Listed here are 11 crystals with the Heusler structure together with their density of states near the Fermi level, minimum optical phonon frequency, Fermi velocity and volume per atom, each value having been calculated at the PBE level in VASP.

```
crystal  DOS within 0.2 eV of the Fermi level (states/eV per atom)  min. optical phonon at Γ (cm⁻¹)  mean Fermi velocity (×10⁵ m/s)  volume per atom (Å³)
TiAl2Ag                                                        0.9                           146.06                            2.88                16.465
TiRe2Mo                                                        0.4                           174.73                            4.10                15.240
LiAl2Ni                                                        0.3                           210.82                            9.31                12.755
LiGa2Au                                                        0.3                            98.02                           10.39                16.544
Mg2AgAu                                                        0.3                            74.55                           12.47                18.139
Li2CuSn                                                        0.3                            73.86                           10.30                15.674
Sc2AgAu                                                        0.8                            55.97                            3.97                19.959
YInAu2                                                         0.4                            66.15                            8.31                21.464
Sc2ZnPt                                                        0.6                            68.20                            4.44                18.293
ScAg2Au                                                        0.7                           102.01                            5.24                18.530
Ga2AuPd                                                        0.3                            79.27                            9.12                16.249
```

Among the crystals in the table, YInAu2 has the largest volume per atom, at 21.464 Å³, while LiAl2Ni has the smallest, at 12.755 Å³. A larger volume per atom is usually accompanied by a lower minimum optical phonon frequency in this table.

Not every pair follows the trend. ScAg2Au, whose volume per atom is larger than that of Li2CuSn (18.530 Å³ versus 15.674 Å³), has a minimum optical phonon frequency of 102.01 cm⁻¹, which is higher than the 73.86 cm⁻¹ found for Li2CuSn. For the 3 crystals that contain lithium, the volume per atom averages 14.991 Å³. The other crystals have a mean value of 18.042 Å³.